### Minimum direct gaps of crystals that contain oxygen: calculated values

The minimum direct gaps of 7 crystals that contain oxygen have been calculated with LDA, using CP2K 2026.2. The results are collected in the following table. Prior to these calculations, all structures were relaxed with PBE. The values of mean atomic mass were obtained from the formula, not from the calculations.

```
crystal            minimum direct gap (eV)  mean atomic mass (u)
SiO2 (Cc)                             6.78                 20.03
ScAl3O6 (R3)                          5.05                 22.19
MgZnO2 (I4_1/amd)                     2.72                 30.42
NaYZr2O6 (Amm2)                       3.69                 39.03
KSbO3 (R-3)                           2.62                 41.77
TiSnO3 (R-3)                          1.88                 42.91
GaInO3 (C2/m)                         1.26                 46.51
```

- For SiO2 a minimum direct gap of 6.78 eV was obtained, the largest in the set, and for GaInO3 one of 1.26 eV, the smallest.
- Crystals with a higher mean atomic mass tend to have a smaller minimum direct gap.
- This tendency is not followed by NaYZr2O6 and MgZnO2. Although NaYZr2O6 has the higher mean atomic mass (39.03 u, compared with 30.42 u for MgZnO2), its minimum direct gap of 3.69 eV is larger than the 2.72 eV of MgZnO2.